The following 9 point defects in crystals that contain tin are listed with their density of states near the Fermi level and defect formation energy, as calculated with r2SCAN+D3(BJ) in the program VASP.

| crystal | crystal structure | defect | DOS within 0.4 eV of the Fermi level (states/eV per atom) | defect formation energy (eV) |
|---|---|---|---|---|
| Pt3SnSe6S2 | P3m1 | S vacancy (next to 3 Sn), cell of 35 atoms | 0.11 | 1.8 |
| TiPt2SnSe8 | P3m1 | Ti-on-Pt antisite (site 1 of 2), cell of 36 atoms | 0.23 | −1.8 |
| TaSn2Se4S2 | P3m1 | Se vacancy (site 2 of 4), cell of 35 atoms | 0.25 | 1.7 |
| Nb2Sn2SeS7 | P3m1 | Nb vacancy (next to 3 S and 3 Se), cell of 35 atoms | 0.26 | 4.4 |
| HfSnTe2Se2 | Pm | Se vacancy (next to 1 Hf and 2 Sn), cell of 23 atoms | 0.27 | 1.8 |
| Ta2Sn3Se10 | C2/m | Ta vacancy, cell of 29 atoms | 0.27 | 3.9 |
| ZrTaSn2Se8 | P2/m | Zr interstitial, cell of 37 atoms | 0.31 | −2.6 |
| TiSnTe2Se2 | Pm | Sn-on-Ti antisite, cell of 24 atoms | 0.34 | 2.3 |
| SnTe2 | CdI2 type | Sn-on-Te antisite, cell of 27 atoms | 0.52 | 0.8 |

The density of states near the Fermi level ranges from 0.11 states/eV per atom for the S vacancy in Pt3SnSe6S2 to 0.52 states/eV per atom for the Sn-on-Te antisite in SnTe2. In this table, the density of states near the Fermi level and the defect formation energy show no clear relation to each other. A mean density of states near the Fermi level of 0.38 states/eV per atom is found for the 3 crystals that contain tellurium, against 0.24 states/eV per atom for all other entries.

Defect energies here are for neutral defects, with atoms exchanged with the pure elements.